Gap between filled and empty levels and maximum atomic spin moment of point defects in crystals that contain indium

Gap between filled and empty levels and maximum atomic spin moment, calculated with TPSS in VASP, for 9 point defects in crystals that contain indium. Values are below. Crystal structures: relaxed with r2SCAN first. The values here were calculated on those.

| crystal | crystal structure | defect | gap between filled and empty levels (eV) | max. spin moment of an atom (μB) |
|---|---|---|---|---|
| TaInO4 | P2/c | Ir-doped, cell of 24 atoms | 0.000 | 1.056 |
| YSc2In3N6 | Cm | Sc vacancy (site 1 of 2), cell of 23 atoms | 0.000 | 0.336 |
| InBO3 | R-3c | In vacancy, cell of 39 atoms | 0.000 | 0.267 |
| YInO3 | R32 | In vacancy, cell of 29 atoms | 0.000 | 0.449 |
| Sc3InO6 | Cm | 11.1% Zn | 0.019 | 0.184 |
| Sc2GaInO6 | R3 | Pb-doped, cell of 40 atoms | 0.160 | 0.221 |
| Al2InSb3 | I-4m2 | H interstitial, cell of 31 atoms | 0.166 | 0.183 |
| ScAl2InN4 | P3m1 | In vacancy, cell of 31 atoms | 0.179 | 0.476 |
| ZnIn4CdO8 | F-43m | N-doped, cell of 28 atoms | 0.249 | 0.493 |

No clear link between gap between filled and empty levels and maximum atomic spin moment in this table.